The table below lists the density and volume per atom of 11 crystals of space group I-4, as calculated with SevenNet-0 in SevenNet.

```
crystal	density (g/cm³)	volume per atom (Å³)
YV2GaO8	4.77	11.3
YV2AlO8	4.34	11.0
MgZnSn2As4	4.73	27.5
Mg2SiSnAs4	3.91	26.3
ZnCdSi2Bi4	6.69	33.2
Nb3Si	7.39	17.2
YV2InO8	5.05	11.9
YScV2O8	4.37	11.5
InPS4	2.95	25.7
HfSi4C5	5.10	11.4
Mg4HgTe5	4.44	35.0
```

Looking at the density column, Nb3Si stands at the top with 7.39 g/cm³, whereas InPS4, at 2.95 g/cm³, has the lowest density of the table. In this table, density and volume per atom show no clear relation to each other. In this workflow the density is obtained as the mean atomic mass over the volume per atom. When the mass is given in u and the volume in Å³, a factor of 1.6605 converts the result to g/cm³. A mean density of 5.77 g/cm³ is found for the 4 crystals that contain silicon, and one of 4.38 g/cm³ for the remaining crystals. The density grows steadily through the series YV2AlO8 4.34 g/cm³, YV2GaO8 4.77 g/cm³, YV2InO8 5.05 g/cm³, where one element is replaced by the next one down its group. With density values of 4.37 g/cm³ and 4.44 g/cm³, YScV2O8 and Mg4HgTe5 are close in this respect, but their volume per atom values of 11.5 Å³ and 35.0 Å³ set them clearly apart.